Listed here are the minimum optical phonon frequency and volume per atom of 9 crystals of space group Pm, as obtained from PET-MAD-S 1.6+D3(BJ) calculations run in UPET 0.3.1.

| crystal | min. optical phonon at Γ (cm⁻¹) | volume per atom (Å³) |
|---|---|---|
| CdHg3O4 | 44.5 | 15.166 |
| Li2Mo6P3Cl3 | 64.1 | 18.875 |
| Mo4TeSeS6 | 29.1 | 19.037 |
| ZrPtSe2S2 | 41.2 | 22.167 |
| TaInSe2S2 | −60.5 | 23.488 |
| Zr3SnSe6S2 | 24.3 | 25.097 |
| Hf4TeSe6S | 19.1 | 25.487 |
| ZrHf3Te3Se5 | 19.3 | 27.094 |
| As4Se3SI4 | −60.0 | 28.712 |

If one sorts the crystals by volume per atom, the minimum optical phonon frequency mostly moves the other way: a larger volume per atom tends to come with a lower minimum optical phonon frequency. The tendency does not hold for ZrHf3Te3Se5 and TaInSe2S2. With 27.094 Å³ against 23.488 Å³, ZrHf3Te3Se5 has the larger volume per atom, but with 19.3 cm⁻¹ against −60.5 cm⁻¹, its minimum optical phonon frequency is higher. If the table shows a negative phonon frequency, that frequency is in fact imaginary. The structure is then not stable in this form.